For 10 crystals of four elements, the elastic constant C12 and density were calculated with PBEsol using Quantum ESPRESSO, and the results are given below.

```
crystal     structure  C12 (GPa)  density (g/cm³)
Cs2NaYCl6       Fm-3m        9.7              3.2
Ca2MgAsN       P4/mmm       17.8              3.4
Al2GaSb2As      I-4m2       24.7              4.6
Cd4Te2SeS         R3m       37.5              5.6
Al3B2As3P2        R3m       48.7              3.6
Al2InAsP2        P3m1       49.1              3.7
ScGaCu2O4        R-3m       82.0              5.4
SrGe2PbO6       Fm-3m      121.8              8.0
SrZrAl2O6      P4/mmm      135.1              5.5
Ti2VCN2        I4/mmm      229.7              5.7
```

A higher density generally went together with a higher elastic constant C12. One exception was Al2GaSb2As: its density was higher than that of Al3B2As3P2 (4.6 g/cm³ against 3.6 g/cm³), yet its elastic constant C12 was lower (24.7 GPa against 48.7 GPa). The 4 crystals that contain arsenic had a mean elastic constant C12 of 35.1 GPa, the others one of 102.6 GPa.